# Crystals that contain strontium: density and mean nearest-neighbour distance

In the table below, 9 crystals that contain strontium are listed together with their density and mean nearest-neighbour distance, which were calculated with MACE-MPA-0+D3(BJ) using MACE. The mean atomic mass is included for reference. It is obtained from the formula, not from the calculations.

<table>
<tr><th>crystal</th><th>density (g/cm³)</th><th>mean atomic mass (u)</th><th>mean nearest-neighbour distance (Å)</th></tr>
<tr><td>BaSrZrPbO6 (F-43m)</td><td>6.728</td><td>62</td><td>2.2758</td></tr>
<tr><td>BaSr2Sn3O9 (P4/mmm)</td><td>6.489</td><td>54</td><td>2.2166</td></tr>
<tr><td>Sr2TiPbO6 (Fm-3m)</td><td>6.419</td><td>53</td><td>2.1553</td></tr>
<tr><td>BaSrZrPdO6 (F-43m)</td><td>6.294</td><td>52</td><td>2.1936</td></tr>
<tr><td>SrCu2O2 (I4_1/amd)</td><td>5.675</td><td>49</td><td>1.9685</td></tr>
<tr><td>SrZrO3 (Imma)</td><td>5.318</td><td>45</td><td>2.1913</td></tr>
<tr><td>SrTiO3 (R3c)</td><td>5.057</td><td>37</td><td>2.0525</td></tr>
<tr><td>Sr3P2O8 (R-3m)</td><td>4.488</td><td>35</td><td>1.7670</td></tr>
<tr><td>SrAl2B2O7 (R32)</td><td>2.703</td><td>23</td><td>1.5528</td></tr>
</table>

As a rule, the crystals with the higher mean atomic mass are also those with the larger mean nearest-neighbour distance. This does not hold for Sr2TiPbO6 and BaSrZrPdO6. The mean atomic mass of Sr2TiPbO6 is higher (53 u against 52 u), but its mean nearest-neighbour distance is smaller (2.1553 Å against 2.1936 Å). The mean nearest-neighbour distance ranges from 1.5528 Å for SrAl2B2O7 to 2.2758 Å for BaSrZrPbO6.